## Calculated maximum shift of a host atom, maximum gap near the Fermi level and outward shift of the neighbours of point defects in crystals that contain bromine

The following table contains the maximum shift of a host atom, maximum gap near the Fermi level and outward shift of the neighbours of 11 point defects in crystals that contain bromine. All values are calculated, using r2SCAN in VASP 6.6.1.

| crystal | crystal structure | defect | max. shift of a host atom (Å) | max. gap near the Fermi level (eV) | mean outward shift of neighbours (Å) |
|---|---|---|---|---|---|
| CdBiS2Br | C2/m | S vacancy (4-fold site), cell of 29 atoms | 0.34 | 1.30 | −0.1 |
| Ca2BrN | R-3m | Ca vacancy, cell of 27 atoms | 0.23 | 2.16 | 0.2 |
| K2BrCl | P4/mmm | Br vacancy, cell of 31 atoms | 0.03 | 3.95 | 0.0 |
| ZnH8Br2N4 | C2/m | N-on-Br antisite, cell of 30 atoms | 0.91 | 2.00 | 0.3 |
| Cs2ZrI3Br3 | R3m | Cs vacancy (site 2 of 2), cell of 35 atoms | 0.11 | 2.33 | 0.0 |
| BaBr2 | Pnma | Ba vacancy, cell of 23 atoms | 1.77 | 2.74 | −0.1 |
| Mg4AsBr3Cl2 | P-62m | Br-on-Cl antisite, cell of 30 atoms | 0.10 | 2.66 | 0.1 |
| LiBr | wurtzite | Br vacancy, cell of 35 atoms | 0.17 | 3.57 | −0.2 |
| AgBr | rock salt | Ag vacancy, cell of 31 atoms | 0.07 | 1.38 | 0.1 |
| CsK3IBr3 | Pm-3m | K vacancy, cell of 31 atoms | 0.28 | 4.83 | 0.2 |
| Sr3AsBr3 | Pm-3m | Br-on-As antisite, cell of 28 atoms | 0.16 | 2.12 | 0.2 |

The largest maximum shift of a host atom in the table belongs to the Ba vacancy in BaBr2, at 1.77 Å. The smallest belongs to the Br vacancy in K2BrCl, at 0.03 Å. The table does not suggest any clear connection between the maximum shift of a host atom and the maximum gap near the Fermi level.